Table of transverse speed of sound and shear modulus, calculated with PET-OMat-S in UPET 0.3.1, covering 16 crystals of three elements. Mean atomic masses were taken from the formulae and are not outputs of the runs.

| crystal | structure | mean atomic mass (u) | transverse speed of sound (km/s) | shear modulus (GPa) |
|---|---|---|---|---|
| CrWB8 | C2/m | 32.23 | 5.7 | 219.00 |
| Ti5SnN6 | C2/m | 36.84 | 4.2 | 106.68 |
| AlB3As4 | Amm2 | 44.89 | 4.0 | 73.16 |
| NbWC | P3m1 | 96.25 | 3.2 | 120.69 |
| Al3RhN | Pm-3m | 39.57 | 2.9 | 46.21 |
| TaVC | P3m1 | 81.30 | 2.9 | 93.35 |
| Ni2PtSi4 | R-3m | 60.69 | 2.8 | 58.87 |
| AlGaS3 | Cc | 38.58 | 2.8 | 22.39 |
| SiGe4Sn | Imm2 | 72.89 | 2.8 | 37.03 |
| CoNiCu2 | Cmmm | 61.18 | 2.6 | 62.26 |
| Cu2AgIr | P2/m | 106.80 | 2.1 | 52.99 |
| CdNi4Ge | P-6m2 | 69.97 | 1.7 | 25.72 |
| AgPtSn2 | P-3m1 | 135.09 | 1.4 | 19.16 |
| Ag2SnTe3 | Cmc2_1 | 119.54 | 1.4 | 10.72 |
| MnCuTe2 | P-3m1 | 93.42 | 1.3 | 11.91 |
| InNi2Sb | Immm | 88.49 | 0.7 | 4.94 |

Most crystals with a higher shear modulus have a higher transverse speed of sound too, but the trend is not strict. Compare CoNiCu2 with Al3RhN: CoNiCu2 has the higher shear modulus (62.26 GPa against 46.21 GPa) but the lower transverse speed of sound (2.6 km/s against 2.9 km/s). The highest shear modulus in the table is that of CrWB8 (219.00 GPa), the lowest that of InNi2Sb (4.94 GPa).